**Volume per atom and band gap of crystals that contain germanium**

The table lists the volume per atom and band gap of 8 crystals that contain germanium, calculated with LDA in VASP. The mean atomic mass follows directly from each formula.

\begin{tabular}{lrrrr}
\hline
crystal & structure & mean atomic mass (u) & volume per atom (Å³) & band gap (eV) \\
\hline
Sc2Ge2O5 & P-3m1 & 35.02 & 12.5 & 0.843 \\
MnPdGe & P-62m & 78.00 & 13.7 & 0.000 \\
TaNiSi2Ge2 & F222 & 73.51 & 14.3 & 0.000 \\
GeSnS4 & P3m1 & 53.26 & 20.3 & 0.313 \\
Si3Ge & R3m & 39.22 & 20.4 & 0.398 \\
Ge5Te2S3 & I4/mmm & 71.45 & 21.5 & 0.000 \\
TaSi3Ge4 & P-43m & 69.47 & 22.0 & 0.000 \\
Sc2GeTe2Se2 & Imm2 & 82.24 & 24.8 & 0.152 \\
\hline
\end{tabular}

A larger band gap tends to go with a lower mean atomic mass. Sc2GeTe2Se2 and Ge5Te2S3 run against this: Sc2GeTe2Se2 has the larger band gap (0.152 eV against 0.000 eV), yet its mean atomic mass is higher (82.24 u against 71.45 u). LDA usually gives volumes slightly smaller than measured, and so densities slightly too high.